### Calculated band gaps for crystals of space group P4/mmm that contain oxygen

Calculations with PBEsol in Quantum ESPRESSO gave the band gaps of the 11 crystals of space group P4/mmm that contain oxygen listed here. The geometries used here came from an earlier relaxation with PBE. The mean atomic mass was not a calculated result. It followed directly from the chemical formula.

| crystal | band gap (eV) | mean atomic mass (u) |
|---|---|---|
| BaZr2PbO6 | 3.2 | 62 |
| SrZr2PbO6 | 3.0 | 57 |
| CaZr2PbO6 | 2.8 | 53 |
| Ba2ZrSnO6 | 1.9 | 58 |
| Ba2HfTiO6 | 1.8 | 60 |
| Ba2ZrPbO6 | 0.2 | 67 |
| Sr2TiPbO6 | 0.2 | 53 |
| Sr2VMnO6 | 0.0 | 38 |
| LaYFe2O6 | 0.0 | 44 |
| Ca2TaVO6 | 0.0 | 41 |
| CoAgO2 | 0.0 | 50 |

Where a single element was replaced by the one below it in its group, the band gap increased each time (CaZr2PbO6 2.8 eV, SrZr2PbO6 3.0 eV, BaZr2PbO6 3.2 eV). A higher mean atomic mass mostly went together with a larger band gap. An exception was Ba2ZrPbO6: its mean atomic mass of 67 u was higher than the 57 u of SrZr2PbO6, yet its band gap, 0.2 eV, was smaller than that of SrZr2PbO6, 3.0 eV. Averaged over the 5 crystals that contain zirconium, the band gap was 2.2 eV, and over the rest 0.3 eV. These calculations gave no evidence on whether all the crystals can be made, and some are known only on paper.